Volume per atom, density of states near the Fermi level and density for a set of crystals of space group I4/mmm

The table below lists the volume per atom, density of states near the Fermi level and density of 15 crystals of space group I4/mmm, calculated with PBE in SIESTA. No calculation is needed for the mean atomic mass, which is fixed by the formula of each crystal.

| crystal | mean atomic mass (u) | volume per atom (Å³) | DOS within 0.2 eV of the Fermi level (states/eV per atom) | density (g/cm³) |
|---|---|---|---|---|
| TlCu2Te2 | 117.3 | 25.199 | 0.36 | 7.73 |
| Mg4CuSe5 | 55.6 | 20.600 | 0.33 | 4.48 |
| LaRu2P2 | 80.6 | 17.903 | 0.52 | 7.48 |
| Ag2Au | 137.6 | 17.855 | 0.26 | 12.79 |
| Al2Mo | 50.0 | 15.508 | 0.95 | 5.35 |
| LaFe2P2 | 62.5 | 16.023 | 0.73 | 6.48 |
| Co2IrSi6 | 53.2 | 13.860 | 0.37 | 6.37 |
| Sr2VO4 | 41.5 | 13.418 | 0.33 | 5.13 |
| YIr2Si2 | 105.9 | 16.711 | 0.35 | 10.52 |
| YSc4N5 | 33.9 | 12.259 | 0.02 | 4.59 |
| V2O5 | 26.0 | 15.586 | 0.30 | 2.77 |
| SrPd2As2 | 90.1 | 20.740 | 0.41 | 7.21 |
| NaLaBi | 123.6 | 36.523 | 0.71 | 5.62 |
| ZrCo2Si6 | 42.0 | 15.011 | 0.46 | 4.64 |
| VAl3 | 33.0 | 14.727 | 0.21 | 3.72 |

The largest volume per atom in the table is found for NaLaBi (36.523 Å³), and the smallest volume per atom for YSc4N5 (12.259 Å³). A higher mean atomic mass mostly goes together with a larger volume per atom in this table. A counterexample is given by Co2IrSi6 and V2O5. Although Co2IrSi6 has the higher mean atomic mass (53.2 u against 26.0 u), a smaller volume per atom is obtained for it (13.860 Å³ against 15.586 Å³). This is also observed for Ag2Au and SrPd2As2. Here, Ag2Au is found to have the higher mean atomic mass of the two (137.6 u, against 90.1 u for SrPd2As2), but a volume per atom of 17.855 Å³, which is smaller than the 20.740 Å³ of SrPd2As2. The 3 crystals that contain lanthanum have a mean volume per atom of 23.483 Å³. For the remaining crystals it is 16.790 Å³.